## Results for crystals that contain molybdenum: minimum direct gap, effective electron mass and effective hole mass

For 20 crystals that contain molybdenum, minimum direct gap, effective electron mass and effective hole mass were calculated with r2SCAN+rVV10 in the unnamed code. The table sums up what came out. The mean atomic mass in the table is not a calculated result. It follows directly from the formula.

| crystal | minimum direct gap (eV) | mean atomic mass (u) | electron mass (mₑ) | hole mass (mₑ) |
|---|---|---|---|---|
| WMo3Te6Se2 (P3m1) | 0.381 | 116.3 | 0.78 | 0.68 |
| Mo3Te5Se (R3) | 0.540 | 111.6 | 2.04 | 0.66 |
| WMo3Te5S3 (Cm) | 0.842 | 100.5 | 0.63 | 1.91 |
| WMo3Se8 (P-6m2) | 1.374 | 92.0 | 0.59 | 0.97 |
| MoSe2 (P6_3/mmc) | 1.493 | 84.6 | 0.58 | 0.92 |
| WMoSe2S2 (P-6m2) | 1.169 | 83.6 | 0.41 | 0.77 |
| Mo2TeSeS2 (P3m1) | 1.212 | 77.1 | 0.67 | 0.99 |
| W3MoS8 (P-6m2) | 1.549 | 75.3 | 0.66 | 0.71 |
| W2MoS6 (P3m1) | 1.595 | 72.9 | 0.65 | 0.70 |
| WMoS4 (Pmma) | 1.683 | 68.0 | 0.63 | 0.72 |
| W3MoO8 (P-6m2) | 1.373 | 64.6 | 0.63 | 0.50 |
| WMo3SeS7 (P3m1) | 1.190 | 64.6 | 0.64 | 1.02 |
| W2MoO6 (P3m1) | 1.372 | 62.2 | 0.63 | 0.49 |
| WMoO4 (P-6m2) | 1.461 | 57.3 | 0.63 | 0.50 |
| ZnMoN2 (P6_3/mmc) | 1.753 | 47.3 | 0.53 | 0.80 |
| WMoO6 (Pmn2_1) | 2.665 | 47.0 | 0.84 | 1.73 |
| WMoO6 (P2_1/m) | 2.706 | 47.0 | 0.62 | 1.68 |
| LiMoBiO6 (Imma) | 1.991 | 45.3 | 1.00 | 3.02 |
| ZnMoO4 (C2/c) | 3.195 | 37.6 | 3.97 | 1.43 |
| V2MoO8 (Cm) | 1.653 | 29.6 | 1.33 | 2.63 |

Knowing the mean atomic mass of a crystal here tells you little about its effective electron mass. The largest effective electron mass in the table belongs to ZnMoO4, at 3.97 mₑ, and the smallest to WMoSe2S2, at 0.41 mₑ.